We calculated maximum zone-centre phonon frequency without LO shift, bulk modulus and Young's modulus for 7 crystals of space group Immm that contain silicon with PBEsol, running the unnamed code. The values follow. Mean atomic mass needs no calculation and is derived from the formula.

```
crystal    max. phonon at Γ, no LO shift (cm⁻¹)  mean atomic mass (u)  bulk modulus (GPa)  Young's modulus (GPa)
WSi3O8                                   904.19                 33.01               283.4                    426
CoNi4Si10                                417.94                 38.30               162.9                    178
HfSi2                                    281.98                 78.22               143.1                    201
NbWSi2                                   404.03                 83.23               203.4                    208
Nb2PtSi2                                 515.69                 87.41               221.0                    295
Nb2CuSi2                                 462.18                 61.11               198.7                    278
TiNbSi2                                  389.53                 49.24               158.7                    183
```

WSi3O8 has the highest bulk modulus in the table, 283.4 GPa. The lowest belongs to HfSi2, with 143.1 GPa. Crystals with a higher maximum zone-centre phonon frequency without LO shift mostly have a higher bulk modulus as well. The tendency fails for CoNi4Si10 and NbWSi2: maximum zone-centre phonon frequency without LO shift 417.94 cm⁻¹ against 404.03 cm⁻¹, bulk modulus 162.9 GPa against 203.4 GPa. The crystal with the higher maximum zone-centre phonon frequency without LO shift, CoNi4Si10, has the lower bulk modulus.